The table below lists the density and maximum zone-centre phonon frequency without LO shift of 9 crystals that contain caesium, as calculated with LDA in Quantum ESPRESSO. No calculation is involved in the mean atomic mass, which is determined by the formula.

```
crystal	structure	mean atomic mass (u)	density (g/cm³)	max. phonon at Γ, no LO shift (cm⁻¹)
CsCaCl3	cubic perovskite	56	3.2	300.8
CsSrH3	cubic perovskite	45	3.5	1130.3
CsICl2	R-3m	83	4.4	272.3
CsBa2PBr2	P-6m2	100	4.5	241.0
CsBrF	I4/mmm	77	4.7	298.0
CsBa2PI2	P-6m2	115	4.7	229.3
Cs2NaYF6	Fm-3m	49	4.8	493.3
Cs2YAgF6	Fm-3m	58	5.3	523.5
CsBiF6	R-3	57	5.7	544.4
```

Of the crystals listed, CsSrH3 has the highest maximum zone-centre phonon frequency without LO shift, 1130.3 cm⁻¹, and CsBa2PI2 has the lowest maximum zone-centre phonon frequency without LO shift, 229.3 cm⁻¹. An inverse relation between maximum zone-centre phonon frequency without LO shift and mean atomic mass is observed: a higher maximum zone-centre phonon frequency without LO shift mostly goes with a lower mean atomic mass. Compare Cs2YAgF6 and CsCaCl3: the maximum zone-centre phonon frequency without LO shift is higher for Cs2YAgF6 (523.5 cm⁻¹ against 300.8 cm⁻¹), whereas the mean atomic mass of Cs2YAgF6 is higher (58 u against 56 u). This does not follow the tendency.

With LDA, slightly smaller volumes than measured are typically obtained, which leads to slightly high densities.